Listed below are density of states near the Fermi level and work function for 16 films with (101) faces. None of the values is measured, since all come from r2SCAN+SOC calculations in the unnamed code. All calculations start from structures that had been relaxed with r2SCAN.

| crystal | crystal structure | film | DOS within 0.2 eV of the Fermi level (states/eV per atom) | work function (eV) |
|---|---|---|---|---|
| Al3CuRu2(101) | P4/mmm | 11.4 Å | 0.399 | 3.90 |
| TaMoN(101) | P4/nmm | 8.6 Å | 0.490 | 4.63 |
| Ti2MoGe2(101) | P4/mbm | 12.3 Å | 0.587 | 4.00 |
| Zr2TaGe2(101) | P4/mbm | 9.9 Å | 0.597 | 3.78 |
| WMo8(101) | I4/mmm | 8.9 Å | 0.814 | 3.84 |
| Ta3WMo2(101) | P4/mmm | 12.1 Å | 0.820 | 3.83 |
| Ni4Mo(101) | I4/m | 8.9 Å | 0.994 | 4.75 |
| TiNb2Mo3(101) | P4/mmm | 12.0 Å | 1.033 | 3.63 |
| Nb8Au(101) | I4/mmm | 9.5 Å | 1.066 | 3.61 |
| Nb8Ru(101) | I4/mmm | 6.1 Å | 1.070 | 3.62 |
| Th3Si2(101) | P4/mbm | 5.4 Å | 1.086 | 3.14 |
| Th2Al(101) | I4/mcm | 9.0 Å | 1.101 | 3.22 |
| Ti2Pd(101) | I4/mmm | 5.9 Å | 1.204 | 3.49 |
| Zr2Rh(101) | I4/mcm | 6.3 Å | 1.206 | 3.81 |
| Th2Ag(101) | I4/mcm | 11.3 Å | 1.264 | 3.27 |
| Sc2Sb(101) | P4/nmm | 11.0 Å | 1.267 | 2.77 |

The data show a tendency for the work function and the density of states near the Fermi level to move in opposite directions. A crystal with a larger work function mostly has a lower density of states near the Fermi level. A counterexample is found in Zr2Rh(101) and Nb8Au(101). With 3.81 eV against 3.61 eV, Zr2Rh(101) has the larger work function. With 1.206 states/eV per atom against 1.066 states/eV per atom, its density of states near the Fermi level is still higher than that of Nb8Au(101). Across the table, the density of states near the Fermi level is highest for Sc2Sb(101) and lowest for Al3CuRu2(101). The two values are 1.267 states/eV per atom and 0.399 states/eV per atom.